### Young's modulus and elastic constant C33 calculated for crystals that contain copper

The values in the table were obtained from PET-OMAD-S calculations in UPET 0.3.1 and cover the Young's modulus and elastic constant C33 of 13 crystals that contain copper.

| crystal | structure | Young's modulus (GPa) | C33 (GPa) |
|---|---|---|---|
| CuSe3 | P4/mmm | 33 | 26.76 |
| In2CuSn2 | I4/mmm | 16 | 54.45 |
| In3CuSb2Te2 | P-4m2 | 51 | 59.73 |
| CuAgHgPbS4 | I-4 | 44 | 68.63 |
| HfCuAgHgS4 | I-4 | 42 | 79.18 |
| CuInS2 | I-42d | 61 | 89.80 |
| SrCuP | P6_3/mmc | 117 | 96.38 |
| CuAu5Sn6 | R-3 | 68 | 153.87 |
| CuAgSn | I4/mmm | 29 | 154.05 |
| CuPdSb2 | P-3m1 | 81 | 156.35 |
| LaCu5 | P6/mmm | 85 | 157.73 |
| InCu2Au | P-3m1 | 68 | 174.65 |
| Nb2CuRu | P4/mmm | 123 | 189.13 |

Across the table, the Young's modulus was generally higher for crystals whose elastic constant C33 was higher. The tendency did not hold for CuAgSn and In3CuSb2Te2. Although the elastic constant C33 of CuAgSn was higher (154.05 GPa, compared with 59.73 GPa), its Young's modulus came out lower (29 GPa, compared with 51 GPa). The 3 crystals that contain tin had a mean Young's modulus of 38 GPa, against 70 GPa for the remaining crystals. For CuAgSn and CuPdSb2, the elastic constant C33 was almost the same (154.05 GPa and 156.35 GPa), while the Young's modulus was clearly different (29 GPa and 81 GPa).